Below are the elastic constant C12 and volume per atom of 17 crystals that contain aluminium. They were calculated, not measured. The method was MACE-MPA-0+D3(BJ), and the program was MACE.

```
crystal      structure  C12 (GPa)  volume per atom (Å³)
Al3GaS6             R3         81                 17.33
LiMg2AlSe4       I-42m         37                 24.29
YAl3O6             R-3        115                 11.06
ScAlGa2O6           R3        166                  9.90
BaTiAl2O6       P4/mmm        156                 10.42
Mg2AlAgSe4       I-42m         48                 25.10
AlGa4Sb5         I-4m2         23                 28.74
YAlN2            P-4m2         94                 13.89
ScAl5N6            R32        223                 10.22
Al8Te3Se3S2       P3m1         23                 26.04
Al4GaAs5           I-4         62                 22.80
Ti2AlCuO6           R3        189                  9.90
Al2GaInSe6          R3         64                 21.60
LaScAlBiO6          R3        132                 12.23
AlInO3            R-3c        246                 10.04
Al2PN            P-6m2        241                 15.68
Al6GaSb7           R3m         44                 28.90
```

The 4 crystals that contain selenium have a mean elastic constant C12 of 43 GPa. The others have a mean of 136 GPa. The volume per atom and the elastic constant C12 tend to move in opposite directions. This holds for most entries. Al2PN and BaTiAl2O6 go against this tendency. Al2PN has the larger volume per atom, 15.68 Å³ against 10.42 Å³. Yet its elastic constant C12 is higher, 241 GPa against 156 GPa.